Computed bulk modulus, volume per atom and minimum optical phonon frequency, crystals of space group Pm

Calculations with SevenNet-l3i5 in SevenNet 0.13.0 gave the bulk modulus, volume per atom and minimum optical phonon frequency of the 13 crystals of space group Pm in this table.

| crystal | bulk modulus (GPa) | volume per atom (Å³) | min. optical phonon at Γ (cm⁻¹) |
|---|---|---|---|
| Ru4Si3Ge | 205 | 14.2 | 90 |
| PdPtSi | 187 | 14.7 | 44 |
| PtIr3SiGe3 | 173 | 15.8 | 60 |
| NiPt3Si2Ge2 | 156 | 15.3 | 37 |
| Hf2Nb2Si3Ge | 154 | 16.6 | 92 |
| Ti7NiSi8 | 154 | 14.6 | 104 |
| PdPt3Si2Ge2 | 141 | 16.2 | 23 |
| Si8Ge3C5 | 125 | 13.9 | 78 |
| Cd3CuSn2O8 | 116 | 13.0 | 50 |
| Mg2ZnCdO4 | 109 | 13.4 | 82 |
| CoAg4PdSn2 | 105 | 17.7 | 50 |
| MgCu3O4 | 89 | 11.5 | 59 |
| Ga4Sb2AsP | 51 | 25.6 | 58 |

The largest volume per atom belongs to Ga4Sb2AsP, at 25.6 Å³, and the smallest volume per atom to MgCu3O4, at 11.5 Å³. Here the volume per atom does not follow the minimum optical phonon frequency in any clear pattern. Those that contain oxygen, 3 in all, average 12.6 Å³ in volume per atom. The remaining crystals average 16.5 Å³.